**A survey of band gap, effective hole mass and effective electron mass in crystals of four elements**

Here we compare 9 crystals of four elements in terms of their band gap, effective hole mass and effective electron mass. The values were computed with rev-vdW-DF2, using CP2K. The geometries used here come from an earlier relaxation with PBE.

```
crystal      structure  band gap (eV)  hole mass (mₑ)  electron mass (mₑ)
Al3GaAs3N           Cm            0.6           0.216               0.112
Al12SbAsP10       Amm2            1.0           0.399               0.302
YSc3Al4N8         R-3m            0.7           0.468               0.362
Sr2TiSnO6         P4/m            2.3           1.135               0.428
Cs4ZrSnI12        R-3m            0.6           0.994               0.439
ScAl2InN4         R-3m            1.5           0.682               0.463
HfTiSi2C4         P3m1            1.0           1.905               0.567
TiAg2WS6            R3            0.3           0.877               0.597
KLiTa2O6            R3            2.6           1.546               0.641
```

Of the crystals in the table, KLiTa2O6 has the largest effective electron mass, at 0.641 mₑ, and Al3GaAs3N the smallest, at 0.112 mₑ. On the whole, the effective hole mass is larger in crystals whose effective electron mass is larger, although not in every case. The tendency breaks down for ScAl2InN4 and Sr2TiSnO6: ScAl2InN4 has the larger effective electron mass of the two (0.463 mₑ against 0.428 mₑ), yet its effective hole mass (0.682 mₑ) is smaller than that of Sr2TiSnO6 (1.135 mₑ).